## Crystals of space group Cmc2_1 and their calculated minimum direct gaps

The following table presents calculated values of the minimum direct gaps for 7 crystals of space group Cmc2_1. The calculations were performed in GPAW with PBEsol. The calculations were performed on crystal structures that had first been relaxed with HSE06. It should be kept in mind that the mean atomic mass follows from the formula and is therefore not an outcome of the calculations.

| crystal | mean atomic mass (u) | minimum direct gap (eV) |
|---|---|---|
| BaMgF4 | 39.60 | 6.862 |
| Ga3PN2 | 44.69 | 1.814 |
| Ga3AsN2 | 52.02 | 1.310 |
| Ga3SbN2 | 59.82 | 1.127 |
| Sr2MgSb2 | 88.61 | 1.089 |
| Ba2MgAs2 | 89.76 | 0.797 |
| Ag2SiSe3 | 80.12 | 0.724 |

The minimum direct gap ranges from 0.724 eV for Ag2SiSe3 to 6.862 eV for BaMgF4. A tendency can be observed for the minimum direct gap to be smaller in crystals whose mean atomic mass is higher, though not without exceptions. Sr2MgSb2 departs from this tendency: its mean atomic mass is higher than that of Ag2SiSe3 (88.61 u against 80.12 u), yet its minimum direct gap is larger (1.089 eV against 0.724 eV). In the sequence Ga3PN2 1.814 eV, Ga3AsN2 1.310 eV, Ga3SbN2 1.127 eV, where only one element changes down a group, each step brings a fall in the minimum direct gap.